Calculations with LDA, carried out in VASP, gave the band gap, mean nearest-neighbour distance and effective electron mass of 12 crystals of space group Imm2 shown in the table. Unlike the other columns, the mean atomic mass was derived from the chemical formula rather than from the calculations.

| crystal | mean atomic mass (u) | band gap (eV) | mean nearest-neighbour distance (Å) | electron mass (mₑ) |
|---|---|---|---|---|
| Zn3Cd2Te4Se | 101.0 | 0.74 | 2.61 | 0.1 |
| AlIn2AsP2 | 65.6 | 1.03 | 2.42 | 0.1 |
| Zn3TeSeS | 72.5 | 1.07 | 2.41 | 0.1 |
| Hf3Si3N8 | 52.3 | 1.51 | 1.86 | 0.8 |
| Zn3Be2Te4Se | 80.4 | 1.55 | 2.47 | 0.4 |
| Ba2SrCaTi4O12 | 39.3 | 1.92 | 2.04 | 0.6 |
| SrCaSn2O6 | 46.1 | 2.35 | 2.11 | 0.4 |
| LaAl2BiO6 | 49.8 | 2.89 | 1.98 | 0.3 |
| MgAl2Ga2CdO8 | 32.7 | 2.98 | 1.94 | 0.3 |
| BaSrZr2O6 | 50.3 | 3.52 | 2.17 | 0.6 |
| MgSc2ZnAl2O8 | 25.8 | 3.90 | 1.94 | 0.5 |
| LaLuAl2O6 | 46.4 | 4.40 | 1.95 | 0.9 |

In most cases, a larger mean nearest-neighbour distance was accompanied by a higher mean atomic mass. An exception was Ba2SrCaTi4O12, whose mean nearest-neighbour distance of 2.04 Å exceeded the 1.86 Å of Hf3Si3N8, while its mean atomic mass of 39.3 u was lower than the 52.3 u of Hf3Si3N8. The mean nearest-neighbour distance ranged from 1.86 Å for Hf3Si3N8 to 2.61 Å for Zn3Cd2Te4Se. Band gaps calculated with LDA are usually smaller than measured ones.